Using the unnamed code with rVV10, I calculated the density of states near the Fermi level and mean nearest-neighbour distance of 14 crystals of three elements, and these are the values.

```
crystal    structure  DOS within 0.2 eV of the Fermi level (states/eV per atom)  mean nearest-neighbour distance (Å)
GeSn2C2          R3m                                                      0.128                                2.077
TiSnS4          P2/m                                                      0.186                                2.500
TaMo2S6         C2/m                                                      0.214                                2.438
Ga2CoS4        P-3m1                                                      0.241                                2.312
Pt2MoS6         C2/m                                                      0.272                                2.436
ZrPtSi2       Pmn2_1                                                      0.297                                2.614
CuGeSe2         P4mm                                                      0.341                                2.532
YInP2         P4/mmm                                                      0.397                                2.822
GeSnTe2         P4mm                                                      0.420                                3.017
Ga2GeTe4        R-3m                                                      0.430                                2.854
Ti2TaS6         C2/m                                                      0.435                                2.447
TaSnS4         P-6m2                                                      0.566                                2.573
ReMoTe4        P-6m2                                                      0.581                                2.753
Ti2Pb2Te5      P-3m1                                                      0.662                                2.945
```

The density of states near the Fermi level and the mean nearest-neighbour distance tend to go together: a higher density of states near the Fermi level mostly comes with a larger mean nearest-neighbour distance. Ti2TaS6 and ZrPtSi2 go against this. Ti2TaS6 has the higher density of states near the Fermi level of the two (0.435 states/eV per atom against 0.297 states/eV per atom), but its mean nearest-neighbour distance of 2.447 Å is smaller than the 2.614 Å of ZrPtSi2.

Of all entries, Ti2Pb2Te5 shows the highest density of states near the Fermi level, at 0.662 states/eV per atom, while the lowest density of states near the Fermi level belongs to GeSn2C2, at 0.128 states/eV per atom. Taking the 4 crystals that contain tellurium separately, I get a mean density of states near the Fermi level of 0.523 states/eV per atom. The other crystals average 0.308 states/eV per atom.